## Table of transverse speed of sound and melting point for crystals that contain magnesium

Listed below are 6 crystals that contain magnesium together with their transverse speed of sound and melting point, as obtained from calculations with r2SCAN in VASP 6.6.1. Melting points come from a machine-learned potential, with a correction to r2SCAN.

```
crystal,structure,transverse speed of sound (km/s),melting point (K)
Mg2Si,antifluorite,5.078,1410.6
MgS,wurtzite,3.191,1807.0
MgRh,CsCl type,3.031,1704.2
MgGeAs2,I-42d,2.663,991.8
Mg2Pb,antifluorite,2.379,879.5
MgAu,CsCl type,1.788,1301.3
```

Crystals with a higher transverse speed of sound tend to have a higher melting point as well, although the relation is not strict. The trend does not hold for all pairs. The transverse speed of sound of Mg2Si is higher than that of MgS (5.078 km/s against 3.191 km/s), but its melting point is lower (1410.6 K against 1807.0 K). Among the entries, Mg2Si has the highest transverse speed of sound, at 5.078 km/s, and MgAu has the lowest transverse speed of sound, at 1.788 km/s.